**Computed mean nearest-neighbour distance and net spin moment per atom for films with (11-20) faces**

Using GPAW, the mean nearest-neighbour distance and net spin moment per atom were calculated at the PBE level for 13 films with (11-20) faces, and the values are summarised in the following table.

| crystal | crystal structure | film | mean nearest-neighbour distance (Å) | net moment per atom (μB) |
|---|---|---|---|---|
| MnBi(11-20) | NiAs type | 6.5 Å | 2.82 | 1.8 |
| CrTe(11-20) | NiAs type | 8.2 Å | 2.76 | 2.0 |
| Mn2BiSb(11-20) | P-6m2 | 8.4 Å | 2.74 | 1.7 |
| CrSb(11-20) | NiAs type | 8.0 Å | 2.69 | 1.5 |
| Ni2Au5Pd3(11-20) | – | 7 Å, Ni at the surface | 2.66 | 0.2 |
| FePd(11-20) | R-3m | 9.5 Å | 2.58 | 1.6 |
| FeSe(11-20) | NiAs type | 3.8 Å | 2.52 | 1.8 |
| NaCr2CuSe4(11-20) | – | 8 Å, Cu at the surface | 2.42 | 0.8 |
| CoRh(11-20) | WC type | 4.0 Å | 2.41 | 1.5 |
| LiMnS2(11-20) | R-3m | 5.3 Å | 2.38 | 1.0 |
| CrCuS2(11-20) | R3m | 7.0 Å | 2.26 | 0.8 |
| Cr2W3N5(11-20) | – | 7 Å, Cr at the surface | 2.10 | 0.5 |
| CrAuO2(11-20) | R-3m | 6.1 Å | 1.96 | 0.8 |

At 2.0 μB, the net spin moment per atom of CrTe(11-20) is the largest in the set. The smallest value, 0.2 μB, belongs to Ni2Au5Pd3(11-20). A larger mean nearest-neighbour distance is, on the whole, accompanied by a larger net spin moment per atom.

Ni2Au5Pd3(11-20) and LiMnS2(11-20) depart from this pattern: with 2.66 Å against 2.38 Å, Ni2Au5Pd3(11-20) has the larger mean nearest-neighbour distance, yet its net spin moment per atom of 0.2 μB is smaller than the 1.0 μB found for LiMnS2(11-20). Another departure from the tendency concerns CrSb(11-20) and FeSe(11-20), with mean nearest-neighbour distance values of 2.69 Å and 2.52 Å and net spin moment per atom values of 1.5 μB and 1.8 μB, respectively, so that the larger mean nearest-neighbour distance is here accompanied by the smaller net spin moment per atom.